### Elastic constant C44 and elastic constant C33 for crystals of three elements

Calculated values of elastic constant C44 and elastic constant C33 follow for 11 crystals of three elements. Method: PET-OMat-S. Program: UPET.

| crystal | C44 (GPa) | C33 (GPa) |
|---|---|---|
| Hf2TiC3 (P-3m1) | 169.86 | 433 |
| Si5PbN8 (R-3m) | 177.12 | 412 |
| CuPd3Sn4 (P-3m1) | 47.42 | 128 |
| Zn4As2S (P4/mmm) | 27.48 | 120 |
| Al2BiP (R3m) | 24.25 | 105 |
| Hg4As2S (P4/mmm) | 7.66 | 101 |
| Fe2NCl (P3m1) | 31.09 | 91 |
| AlGa2Sb3 (I-4m2) | 37.73 | 75 |
| Hg4Se3S (P3m1) | 13.15 | 70 |
| Co2IN (P3m1) | 23.82 | 70 |
| Li4AsCl (R-3m) | 8.48 | 32 |

At the top of the range in elastic constant C33 stands Hf2TiC3, with 433 GPa. At the bottom stands Li4AsCl, with 32 GPa. Crystals with a higher elastic constant C33 mostly have a higher elastic constant C44 as well. Not every pair follows the tendency. Al2BiP has a higher elastic constant C33 than AlGa2Sb3 (105 GPa and 75 GPa), but its elastic constant C44 is lower (24.25 GPa and 37.73 GPa).